### Crystals that contain magnesium: calculated density and volume per atom

Consider the 9 crystals that contain magnesium in the table below, whose density and volume per atom have been obtained from SevenNet-0 calculations run in SevenNet. Only the mean atomic mass does not stem from the calculations, since the formula already determines it.

```
crystal        structure  mean atomic mass (u)  density (g/cm³)  volume per atom (Å³)
Ca3MgO4           P4/mmm                    26              3.3                13.178
MgCd2P2            P-3m1                    62              4.9                21.070
SrMgFeH6           F-43m                    19              3.4                 9.549
MgCdTeS             P3m1                    74              4.1                29.782
Mg2TiSiO6            R-3                    22              3.7                 9.828
Mg4As2BrCl          P2/m                    45              3.3                22.985
MgPb2F6           I4/mmm                    61              7.2                14.223
Mg2Zn2TeSe3         Fmm2                    68              4.2                26.716
Li4MgZnSiGeO8         Pm                    22              3.3                10.879
```

The volume per atom ranges from 9.549 Å³ for SrMgFeH6 up to 29.782 Å³ for MgCdTeS. The volume per atom and the mean atomic mass tend to rise together: where the volume per atom is larger, the mean atomic mass is usually higher too. One exception is Mg4As2BrCl compared with MgCd2P2. Its volume per atom of 22.985 Å³ exceeds the 21.070 Å³ of MgCd2P2, while its mean atomic mass of 45 u is lower than the 62 u of MgCd2P2.